**Results for crystals of space group P4mm that contain selenium: density and lattice parameter a**

The table lists density and lattice parameter a for 8 crystals of space group P4mm that contain selenium, calculated with LDA in SIESTA 5.4.2.

| crystal | density (g/cm³) | a (Å) |
|---|---|---|
| Na2Au2TeSe | 8.138 | 4.2869 |
| BaPd2SeC | 7.989 | 3.8367 |
| Ni2TeSe | 7.593 | 3.5668 |
| Fe2TeSe | 7.228 | 3.5039 |
| Cr2TeSe | 6.731 | 3.5000 |
| Zn4SnTe4Se | 6.386 | 3.8754 |
| Ge4SnTe4Se | 6.051 | 3.7059 |
| Mg4Te2SeS | 4.319 | 3.9909 |

In this set of crystals, lattice parameter a shows no clear dependence on density.

With LDA, calculated volumes usually fall slightly below measured ones, which makes the densities slightly too high.